Crystals with the half-Heusler structure: Debye temperature, elastic constant C12 and lattice parameter a

For 14 crystals with the half-Heusler structure, the table gives the Debye temperature, elastic constant C12 and lattice parameter a as calculated with PBEsol in CP2K 2026.2.

```json
[
  {"crystal": "YPtP", "elastic Debye temperature (K)": 210, "C12 (GPa)": 97, "a (Å)": 6.234},
  {"crystal": "LiZnAs", "elastic Debye temperature (K)": 383, "C12 (GPa)": 34, "a (Å)": 5.915},
  {"crystal": "ZnCuP", "elastic Debye temperature (K)": 314, "C12 (GPa)": 97, "a (Å)": 5.610},
  {"crystal": "TaCoSn", "elastic Debye temperature (K)": 355, "C12 (GPa)": 97, "a (Å)": 5.933},
  {"crystal": "VCoSi", "elastic Debye temperature (K)": 619, "C12 (GPa)": 139, "a (Å)": 5.368},
  {"crystal": "NbFeBi", "elastic Debye temperature (K)": 294, "C12 (GPa)": 88, "a (Å)": 6.071},
  {"crystal": "VCoSn", "elastic Debye temperature (K)": 345, "C12 (GPa)": 99, "a (Å)": 5.782},
  {"crystal": "TaFeSb", "elastic Debye temperature (K)": 365, "C12 (GPa)": 104, "a (Å)": 5.922},
  {"crystal": "NbCoSi", "elastic Debye temperature (K)": 552, "C12 (GPa)": 131, "a (Å)": 5.590},
  {"crystal": "VFeP", "elastic Debye temperature (K)": 634, "C12 (GPa)": 161, "a (Å)": 5.297},
  {"crystal": "VNiAs", "elastic Debye temperature (K)": 337, "C12 (GPa)": 131, "a (Å)": 5.569},
  {"crystal": "NbFeP", "elastic Debye temperature (K)": 550, "C12 (GPa)": 148, "a (Å)": 5.524},
  {"crystal": "PtMoSi", "elastic Debye temperature (K)": 128, "C12 (GPa)": 201, "a (Å)": 5.890},
  {"crystal": "TaCoSi", "elastic Debye temperature (K)": 471, "C12 (GPa)": 139, "a (Å)": 5.577}
]
```

Looking at the elastic constant C12 column, the highest value belongs to PtMoSi (201 GPa) and the lowest to LiZnAs (34 GPa). In most cases, a crystal with a higher elastic constant C12 has a smaller lattice parameter a.

PtMoSi goes against this tendency. Its elastic constant C12 is higher than that of VNiAs (201 GPa against 131 GPa), yet its lattice parameter a, 5.890 Å, is larger than the 5.569 Å of VNiAs. Likewise, YPtP does not fit the pattern when set beside LiZnAs. Its elastic constant C12 is higher (97 GPa against 34 GPa), yet the lattice parameter a of YPtP is larger than that of LiZnAs, 6.234 Å against 5.915 Å. For VCoSi 139 GPa, NbCoSi 131 GPa, TaCoSi 139 GPa, where a single element moves down its group, the elastic constant C12 shows no steady trend.